**Crystals that contain vanadium compared by formation energy and density of states near the Fermi level**

Here we compare 12 crystals that contain vanadium. We calculate their formation energy and density of states near the Fermi level with PBEsol, using VASP 6.6.1. Unlike the other columns, the mean atomic mass is not a calculated result but follows from the formula.

| crystal | structure | formation energy (eV/atom) | DOS within 0.2 eV of the Fermi level (states/eV per atom) | mean atomic mass (u) |
|---|---|---|---|---|
| V4Au5 | I4/mmm | 0.01 | 0.793 | 132.07 |
| Ta2VMo3 | P4/mmm | -0.14 | 0.674 | 116.78 |
| V2CrAu | P4/mmm | -0.01 | 1.072 | 87.71 |
| V4Ge5Sn | I-4 | 0.15 | 0.911 | 68.56 |
| TaV2MoSi4 | Pmm2 | -0.35 | 0.616 | 61.39 |
| HfNb2V2N5 | I4mm | -1.33 | 0.587 | 53.62 |
| Sc2V2NiCu | P4/mmm | 0.02 | 0.918 | 52.34 |
| Nb4VN5 | I4/mmm | -1.20 | 0.554 | 49.26 |
| ZrNbVN3 | Imm2 | -1.41 | 0.531 | 46.18 |
| V3Si4As2 | C222 | -0.43 | 0.396 | 46.11 |
| VCoSi2 | Pmmm | -0.44 | 0.833 | 41.51 |
| ZrV2C3 | I4/mmm | -0.47 | 0.557 | 38.19 |

The formation energy and the density of states near the Fermi level mostly go up together in this table. The tendency fails for V3Si4As2 against HfNb2V2N5: the formation energy of V3Si4As2 is higher (-0.43 eV/atom versus -1.33 eV/atom), and still its density of states near the Fermi level is lower (0.396 states/eV per atom versus 0.587 states/eV per atom).

The density of states near the Fermi level ranges from 0.396 states/eV per atom for V3Si4As2 to 1.072 states/eV per atom for V2CrAu. If we take the 3 crystals that contain niobium, their density of states near the Fermi level averages 0.557 states/eV per atom. The rest average 0.752 states/eV per atom. These calculations do not show which of the crystals can actually be made, and some are known only on paper.